We calculated the band gap and density of 12 crystals that contain magnesium with PBEsol, using the unnamed plane-wave code, and collected the results in the table. Mean atomic masses were taken from the formulas, not from the calculations.

```
crystal       structure  band gap (eV)  mean atomic mass (u)  density (g/cm³)
MgB2             P6/mmm            0.0                  15.3              2.7
MgS                I4mm            2.7                  28.2              2.7
MgO2               Pnma            3.0                  18.8              3.2
MgO               P-3m1            3.7                  20.2              3.5
MgO2             I4/mcm            2.8                  18.8              3.6
Mg2Sn             Fm-3m            0.0                  55.8              3.6
MgI              P4/nmm            0.0                  75.6              3.8
MgTe          rock salt            0.5                  76.0              4.9
MgZn3O4          Cmc2_1            1.3                  35.6              5.0
MgZnBe5CdTe8         Cm            1.6                  79.2              5.2
MgZn7O8            P3m1            1.0                  38.1              5.4
CaMg2Bi2          P-3m1            0.5                 101.3              5.7
```

As a rule, the higher the mean atomic mass, the higher the density, though not without exceptions. MgZn7O8 and MgTe break the rule: MgTe has a higher mean atomic mass (76.0 u against 38.1 u) and still a lower density (4.9 g/cm³ against 5.4 g/cm³). MgTe has heavier atoms, yet it is less dense than MgZn7O8. The reason is that its atoms take up more room, 25.8 Å³ against 11.8 Å³ per atom, and density is mean atomic mass over volume per atom. With PBEsol, calculated band gaps tend to come out smaller than measured ones.